This covers 10 films that contain antimony. For each one the table gives band gap, ionisation energy and electron affinity, calculated with TPSS in VASP. The structures were relaxed with PBE before these calculations.

```
crystal,crystal structure,film,band gap (eV),ionisation energy (eV),electron affinity (eV)
Li3Sb(110),Fm-3m,4.6 Å,0.7,3.5,2.73
GaSb(110),zinc blende,13.2 Å,0.4,4.5,4.05
AlGa2Sb2As(010),–,"9 Å, As at the surface",0.8,4.7,3.90
Al2Ga4Sb4AsP(010),–,"9 Å, P at the surface",0.8,4.7,3.93
Ge2BiSbTe5(010),Cm,12.3 Å,0.7,4.7,3.96
Al2GaSb3(010),Imm2,19.8 Å,0.7,4.7,4.05
GaInSb2(11-20),P3m1,9.1 Å,1.0,4.8,3.79
Sb4Te3Se3(010),C2/m,8.3 Å,1.1,5.1,3.94
AlSb(11-20),wurtzite,8.8 Å,1.4,5.1,3.75
Ga4SbAsP2(100),–,"8 Å, Sb at the surface",1.5,5.2,3.71
```

If you sort by band gap, the ionisation energy mostly rises along with it. A larger band gap tends to mean a higher ionisation energy. GaSb(110) and Li3Sb(110) are a counterexample. With 0.7 eV against 0.4 eV, Li3Sb(110) has the larger band gap. But its ionisation energy is lower: 3.5 eV, against 4.5 eV for GaSb(110). The ionisation energy ranges from 3.5 eV for Li3Sb(110) to 5.2 eV for Ga4SbAsP2(100).